# Survey of crystals of three elements: formation energy and mean nearest-neighbour distance

Below are 13 crystals of three elements with their formation energy and mean nearest-neighbour distance. Every value comes from a PET-OMat-S calculation in UPET.

```json
[
  {"crystal": "Zn2AuGe (F-43m)", "formation energy (eV/atom)": 0.0801, "mean nearest-neighbour distance (Å)": 2.820},
  {"crystal": "SiGe5Sn2 (R3m)", "formation energy (eV/atom)": 0.0607, "mean nearest-neighbour distance (Å)": 2.535},
  {"crystal": "Al6AuSn (P4/mmm)", "formation energy (eV/atom)": 0.0104, "mean nearest-neighbour distance (Å)": 2.867},
  {"crystal": "Al3GaSb4 (Amm2)", "formation energy (eV/atom)": -0.1442, "mean nearest-neighbour distance (Å)": 2.695},
  {"crystal": "Au3PdSn4 (P2/m)", "formation energy (eV/atom)": -0.2785, "mean nearest-neighbour distance (Å)": 2.801},
  {"crystal": "ThCu2Si2 (I4/mmm)", "formation energy (eV/atom)": -0.5742, "mean nearest-neighbour distance (Å)": 2.558},
  {"crystal": "VW2N3 (Amm2)", "formation energy (eV/atom)": -0.5893, "mean nearest-neighbour distance (Å)": 2.146},
  {"crystal": "Zr2Si3Ge (C2/m)", "formation energy (eV/atom)": -0.6373, "mean nearest-neighbour distance (Å)": 2.594},
  {"crystal": "Al5Rh4Ru (P4/m)", "formation energy (eV/atom)": -1.0331, "mean nearest-neighbour distance (Å)": 2.576},
  {"crystal": "Hf2MoN3 (Immm)", "formation energy (eV/atom)": -1.3169, "mean nearest-neighbour distance (Å)": 2.215},
  {"crystal": "YTi3N4 (Pm-3m)", "formation energy (eV/atom)": -1.5699, "mean nearest-neighbour distance (Å)": 2.218},
  {"crystal": "Hf3VN4 (Pm-3m)", "formation energy (eV/atom)": -1.6018, "mean nearest-neighbour distance (Å)": 2.236},
  {"crystal": "Ti5CN4 (I4/m)", "formation energy (eV/atom)": -1.6203, "mean nearest-neighbour distance (Å)": 2.113}
]
```

- In general, the formation energy is higher where the mean nearest-neighbour distance is larger, though not in every case.
- Au3PdSn4 and SiGe5Sn2 go against the tendency. With 2.801 Å against 2.535 Å, the mean nearest-neighbour distance of Au3PdSn4 is larger, while its formation energy, -0.2785 eV/atom, is lower than that of SiGe5Sn2, 0.0607 eV/atom.
- The trend also fails for Hf3VN4 relative to VW2N3. Although its mean nearest-neighbour distance is larger (2.236 Å versus 2.146 Å), Hf3VN4 has a formation energy of -1.6018 eV/atom, which is lower than the -0.5893 eV/atom of VW2N3.